## Point defects in crystals that contain gallium: change in volume per atom, substitution energy and distance to the site's neighbours

Calculated values of change in volume per atom, substitution energy and distance to the site's neighbours for 8 point defects in crystals that contain gallium follow. Method: PET-OMat-S+D3(BJ), program: UPET.

| crystal | crystal structure | defect | change in volume (%) | substitution energy (eV) | mean distance to neighbours (Å) |
|---|---|---|---|---|---|
| Ga2TeSe | R3m | Bi-doped, −1.2% biaxial strain in the (0001) plane, cell of 28 atoms | 0.378 | 1.515 | 2.7152 |
| Ga2S3 | P6_1 | Sb-doped, cell of 30 atoms | 1.747 | 2.343 | 2.6144 |
| Ga2In2Se3S | P3m1 | Ge-doped, cell of 32 atoms | 0.205 | 1.104 | 2.5065 |
| GaIn3Se2S2 | P3m1 | Al-doped, −3% biaxial strain in the (0001) plane, cell of 32 atoms | 0.029 | -0.242 | 2.4927 |
| Ga3InSe3S | P3m1 | As-doped, cell of 32 atoms | -0.289 | 1.390 | 2.4270 |
| Al5GaN6 | P31m | As-doped, cell of 36 atoms | 4.598 | 5.040 | 2.2551 |
| LaGaO3 | R-3c | Cd-doped, cell of 30 atoms | 4.222 | 4.069 | 2.2024 |
| Al3GaB2N6 | Cm | Pb-doped, cell of 36 atoms | 3.397 | 6.944 | 2.1128 |

As-doped Al5GaN6 has the largest change in volume per atom in the table, 4.598 %, and As-doped Ga3InSe3S the smallest, -0.289 %. The change in volume per atom and the substitution energy tend to increase together across the table. Ge-doped Ga2In2Se3S and As-doped Ga3InSe3S go against this: Ge-doped Ga2In2Se3S has the larger change in volume per atom (0.205 % against -0.289 %), yet its substitution energy is lower, 1.104 eV against 1.390 eV. 4 entries contain selenium. Their change in volume per atom averages 0.081 %, compared with 3.491 % for the others.

Defect energies are for neutral defects, with atoms exchanged with the pure elements.